Volume per atom and density of crystals of space group C2/m, calculated values

I calculated the volume per atom and density of 21 crystals of space group C2/m with PET-MAD-S 1.6+D3(BJ) in UPET. The results are in the table. The mean atomic mass in the table is not a calculated result. It follows from the formula.

\begin{tabular}{lrrr}
\hline
crystal & mean atomic mass (u) & volume per atom (Å³) & density (g/cm³) \\
\hline
TaNO & 70.3 & 13.34 & 8.756 \\
Bi4Te3Se3 & 145.6 & 31.76 & 7.611 \\
HfPt2S6 & 84.6 & 19.74 & 7.113 \\
BiSbTe3 & 142.7 & 34.03 & 6.964 \\
Hf3TiSe8 & 101.3 & 24.22 & 6.942 \\
Bi2Sb4Te7Se2 & 130.4 & 32.31 & 6.702 \\
BiCl & 122.2 & 31.76 & 6.390 \\
HgPSe3 & 93.7 & 25.30 & 6.149 \\
Ga2O3 & 37.5 & 10.42 & 5.974 \\
PtSnS4 & 73.7 & 20.83 & 5.872 \\
ScGaN2 & 35.7 & 10.31 & 5.748 \\
HfMo2O8 & 45.3 & 14.57 & 5.164 \\
Y2Sc3N5 & 38.3 & 12.55 & 5.065 \\
Sn2SeS3 & 68.8 & 23.73 & 4.812 \\
InBr3 & 88.6 & 31.10 & 4.733 \\
ZrTiO4 & 33.8 & 12.73 & 4.413 \\
Ga3SeS2 & 58.7 & 22.40 & 4.352 \\
ZrMo2O8 & 37.4 & 14.62 & 4.244 \\
NbS2Cl2 & 45.6 & 21.48 & 3.525 \\
Ti3Br4Cl2F6 & 43.2 & 23.78 & 3.017 \\
CaMg3Cl8 & 33.0 & 23.34 & 2.351 \\
\hline
\end{tabular}

The volume per atom is largest for BiSbTe3 (34.03 Å³) and smallest for ScGaN2 (10.31 Å³). There is a tendency for the volume per atom to be larger in crystals whose mean atomic mass is higher. TaNO and CaMg3Cl8 go against this. The mean atomic mass of TaNO is higher (70.3 u against 33.0 u), but its volume per atom is smaller (13.34 Å³ against 23.34 Å³).